Crystals of space group Cmce: formation energy and mean nearest-neighbour distance

Below are 7 crystals of space group Cmce with their formation energy and mean nearest-neighbour distance. The values come from SevenNet-l3i5 calculations in SevenNet 0.13.0. The mean atomic mass needs no calculation beyond the formula itself.

| crystal | formation energy (eV/atom) | mean atomic mass (u) | mean nearest-neighbour distance (Å) |
|---|---|---|---|
| Ag3AuSn4 | −0.032 | 124 | 2.863 |
| LaTeO | −2.463 | 94 | 2.594 |
| Ba4SO3 | −2.271 | 79 | 2.739 |
| LaSeO | −2.630 | 78 | 2.420 |
| CoGe2 | −0.180 | 68 | 2.479 |
| LaSO | −2.663 | 62 | 2.304 |
| Sr2SnO4 | −2.388 | 51 | 2.181 |

There is a general tendency for the mean atomic mass to increase with the mean nearest-neighbour distance. The tendency does not hold for Ba4SO3 and LaTeO. Although Ba4SO3 has the larger mean nearest-neighbour distance of the two (2.739 Å, 2.594 Å), its mean atomic mass of 79 u is lower than the 94 u of LaTeO. The mean nearest-neighbour distance increases steadily down the group in LaSO 2.304 Å, LaSeO 2.420 Å, LaTeO 2.594 Å.